Band gap, ionisation energy and electron affinity in films that contain aluminium

For 12 films that contain aluminium, the band gap, ionisation energy and electron affinity given below were calculated with LDA, using VASP. Structural relaxation preceded these calculations and was performed with PBE.

| crystal | crystal structure | film | band gap (eV) | ionisation energy (eV) | electron affinity (eV) |
|---|---|---|---|---|---|
| Al3Ga2SbAs4(11-20) | R3m | 8.3 Å | 0.92 | 5.3 | 4.3 |
| AlAs(110) | zinc blende | 8.1 Å | 1.11 | 5.6 | 4.5 |
| Al3GaInAs5(11-20) | R3m | 8.2 Å | 1.09 | 5.4 | 4.3 |
| AlGaO3(0001) | R-3 | 17.9 Å | 3.50 | 7.0 | 3.5 |
| Al2SeS(100) | Pmn2_1 | 5.6 Å | 0.54 | 5.2 | 4.7 |
| Al2InP3(11-20) | P3m1 | 8.0 Å | 1.37 | 5.8 | 4.4 |
| InAlN2(010) | Pmc2_1 | 11.6 Å | 0.88 | 5.4 | 4.6 |
| AlN(10-10) | wurtzite | 5.4 Å | 2.50 | 6.0 | 3.5 |
| AlH3(010) | Pnnm | 3.7 Å | 2.97 | 6.2 | 3.3 |
| AlB2N3(100) | Imm2 | 4.1 Å | 1.12 | 5.8 | 4.7 |
| CsAlBr4(001) | Pnma | 10.3 Å | 4.05 | 7.2 | 3.1 |
| AlIn2As3(11-20) | P3m1 | 8.5 Å | 0.98 | 5.3 | 4.3 |

CsAlBr4(001) has the highest ionisation energy in the table, 7.2 eV. The lowest value, 5.2 eV, belongs to Al2SeS(100). The ionisation energy and the band gap tend to increase together across the table.

InAlN2(010) and AlIn2As3(11-20) are one exception. InAlN2(010) has the higher ionisation energy of the two, 5.4 eV compared with 5.3 eV, while its band gap, 0.88 eV, is smaller than that of AlIn2As3(11-20), 0.98 eV. Among the crystals, the 4 that contain arsenic average 5.4 eV in ionisation energy, against 6.1 eV for the remainder.